For 6 crystals of the NiAs type that contain selenium, density of states near the Fermi level, lattice parameter c and mean nearest-neighbour distance were calculated with r2SCAN, using GPAW. The results are tabulated below.

| crystal | DOS within 0.2 eV of the Fermi level (states/eV per atom) | c (Å) | mean nearest-neighbour distance (Å) |
|---|---|---|---|
| ZnSe | 0.08 | 6.12 | 2.6649 |
| TlSe | 0.33 | 7.37 | 3.0163 |
| InSe | 0.35 | 7.25 | 2.9405 |
| PdSe | 0.46 | 5.80 | 2.6480 |
| NiSe | 0.63 | 5.26 | 2.4870 |
| CoSe | 0.78 | 5.34 | 2.4385 |

The largest lattice parameter c in the table belongs to TlSe (7.37 Å), the smallest to NiSe (5.26 Å). As a rule, the mean nearest-neighbour distance is larger in crystals whose lattice parameter c is larger. An exception: CoSe has a larger lattice parameter c than NiSe (5.34 Å, 5.26 Å), while its mean nearest-neighbour distance of 2.4385 Å is smaller than the 2.4870 Å of NiSe.